Crystals that contain palladium: density and density of states near the Fermi level

The table lists the density and density of states near the Fermi level of 11 crystals that contain palladium, calculated with PBE in GPAW. Unlike the other columns, the mean atomic mass is not calculated but taken from the formula of each crystal.

| crystal | structure | density (g/cm³) | DOS within 0.2 eV of the Fermi level (states/eV per atom) | mean atomic mass (u) |
|---|---|---|---|---|
| NiPd | WC type | 10.23 | 2.02 | 82.56 |
| NiPd | CsCl type | 10.30 | 1.42 | 82.56 |
| Hf2Pd | I4/mmm | 13.06 | 0.65 | 154.47 |
| CaPdSO | Pmmm | 4.53 | 0.64 | 48.64 |
| Ta2AuPd | Pmmm | 16.23 | 0.62 | 166.32 |
| Y4Pd4SiBi | P4/m | 7.70 | 0.60 | 101.84 |
| ZrPd3Si2Ge2 | Pm | 7.59 | 0.50 | 76.49 |
| LaGa3Pd2 | P6/mmm | 8.23 | 0.43 | 93.49 |
| Ni3PdGe4 | Pm | 8.24 | 0.34 | 71.63 |
| AgAu3Pd | P3m1 | 13.42 | 0.33 | 161.04 |
| PdPtGe2 | Pmc2_1 | 11.10 | 0.26 | 111.69 |

As a rule, the crystals with the higher mean atomic mass are also those whose density is higher. The trend does not hold everywhere. Compared with NiPd (WC type), Y4Pd4SiBi has a higher mean atomic mass (101.84 u against 82.56 u), but its density is lower (7.70 g/cm³ against 10.23 g/cm³). Y4Pd4SiBi is less dense than NiPd (WC type) even though its atoms are heavier. The reason is the volume per atom, which is 21.954 Å³ for Y4Pd4SiBi and 13.407 Å³ for NiPd (WC type). Since density is mean atomic mass divided by this volume, the larger volume outweighs the heavier atoms.

Some of the crystals considered here exist only on paper, and calculations like these do not show whether all of them can be made.